### Computed values of density of states near the Fermi level and surface energy for films that contain tin

Unnamed-code calculations with r2SCAN provided the density of states near the Fermi level and surface energy of the 10 films that contain tin in the table.

```
crystal,crystal structure,film,DOS within 0.2 eV of the Fermi level (states/eV per atom),surface energy (J/m²)
Cu2SnTe3(100),Imm2,8.6 Å,0.6,0.4
InAuSn(001),C2/m,17.4 Å,0.4,0.4
InSn(010),Cmme,9.3 Å,0.5,0.4
AgSnBi(11-20),R-3m,4.5 Å,0.5,0.5
NiIrSn4(101),P4/mmm,10.9 Å,0.3,0.7
CuAuSn2(11-20),P312,7.3 Å,0.5,0.8
LaNiSnH2(11-20),P6_3/mmc,4.4 Å,0.6,1.1
MgNi2Sn(110),Heusler,6.5 Å,0.6,1.2
Ti2ZnSn(110),Pmmm,4.7 Å,1.1,1.3
Si2GeSnC2(100),Imm2,7.8 Å,0.2,1.7
```

The density of states near the Fermi level is highest for Ti2ZnSn(110), at 1.1 states/eV per atom, and lowest for Si2GeSnC2(100), at 0.2 states/eV per atom. No clear relation between the density of states near the Fermi level and the surface energy is apparent in the table.